Interlayer binding energy, mean nearest-neighbour distance and layer spacing across a set of sheets that contain tellurium

This table covers 10 sheets that contain tellurium. For each crystal it gives interlayer binding energy, mean nearest-neighbour distance and layer spacing. The values come from LDA calculations run in SIESTA.

```
crystal	form	binding energy of the two layers (J/m²)	mean nearest-neighbour distance (Å)	layer spacing (Å)
Bi2TeSe2	parallel, Se over Se	0.13	2.94	10.69
SnBiSbTe4	turned 180°, Te over Te	0.13	3.06	14.90
InTe	turned 180°, Te over a hollow	0.23	2.79	8.47
ScBiTeSe2	turned 180°, Te over a deeper Se	0.27	2.81	9.70
ScSbTe3	parallel, Te over Sb	0.28	2.91	10.14
WTeS	parallel, S over W	0.36	2.51	6.38
MoTeS	parallel, Te over a hollow	0.36	2.51	6.33
PtTe	parallel, Te over Te	0.38	2.61	7.28
Cr2TeSe2	parallel, Te over a deeper Se	0.39	2.54	8.85
CoTe2	parallel, Te over Co	0.64	2.52	5.81
```

Of the crystals in the table, 3 contain bismuth. Their mean interlayer binding energy is 0.18 J/m². For the rest the mean is 0.38 J/m². Crystals with a higher interlayer binding energy mostly have a smaller mean nearest-neighbour distance. The tendency does not hold for every pair. For Cr2TeSe2, the interlayer binding energy is higher than for WTeS (0.39 J/m² and 0.36 J/m²), but the mean nearest-neighbour distance is larger (2.54 Å and 2.51 Å).